### Band gaps across crystals of space group R-3m

The numbers in this table are calculated, not measured: band gaps for 11 crystals of space group R-3m, from PBE0@PBE runs in GPAW 26.7.0. The structures used here were relaxed with PBEsol first. The column for mean atomic mass is just taken from the formula, no calculation involved.

| crystal | band gap (eV) | mean atomic mass (u) |
|---|---|---|
| K4ZnAs2 | 2.081 | 53.09 |
| YGaN2 | 3.359 | 46.66 |
| PtPbF6 | 4.489 | 64.53 |
| ZnPtF6 | 5.531 | 46.81 |
| NaClF2 | 5.543 | 24.11 |
| Li2HCl | 5.797 | 12.58 |
| Na2HCl | 5.798 | 20.61 |
| Zn2Al3GaO8 | 6.235 | 29.24 |
| RbKCl2 | 7.206 | 48.87 |
| Ba3P2O8 | 7.888 | 46.30 |
| RbLuF4 | 10.094 | 56.07 |

Of all crystals in the table, RbLuF4 has the largest band gap (10.094 eV) and K4ZnAs2 the smallest band gap (2.081 eV). Sorting by band gap leaves the mean atomic mass column without any clear trend. The band gap of ZnPtF6 (5.531 eV) is almost that of NaClF2 (5.543 eV), while the mean atomic mass is 46.81 u for ZnPtF6 and 24.11 u for NaClF2.